Computed minimum direct gaps of crystals that contain lutetium

We compute the minimum direct gaps of 11 crystals that contain lutetium with LDA, using FLEUR MaX-R8.1, and collect the results in the table. The structures come from a prior relaxation with PBEsol. The formula alone fixes the mean atomic mass, so the calculations do not affect it.

| crystal | minimum direct gap (eV) | mean atomic mass (u) |
|---|---|---|
| LuZnAgP2 (P3m1) | 0.693 | 82.03 |
| LuTlTe2 (R-3m) | 1.221 | 158.64 |
| SrLuCuS3 (Cmcm) | 1.355 | 70.39 |
| LuAlO3 (P3m1) | 2.722 | 49.99 |
| LuNbSi2O8 (I-4m2) | 2.984 | 37.67 |
| NaLuS2 (R-3m) | 2.991 | 65.52 |
| LuAlO3 (P2_1/m) | 3.593 | 49.99 |
| La5LuO9 (R3) | 3.863 | 67.57 |
| LaLuO3 (P2_1/m) | 3.930 | 72.38 |
| LuNbO4 (I4_1/amd) | 3.952 | 55.31 |
| LuBrO (P4/nmm) | 4.092 | 90.29 |

Sorting by the minimum direct gap leaves the mean atomic mass without any clear pattern. At 4.092 eV, the minimum direct gap of LuBrO exceeds that of every other crystal here, and at 0.693 eV, the minimum direct gap of LuZnAgP2 falls below all the rest. For the 7 crystals that contain oxygen, the mean minimum direct gap is 3.591 eV, while the remaining crystals average 1.565 eV.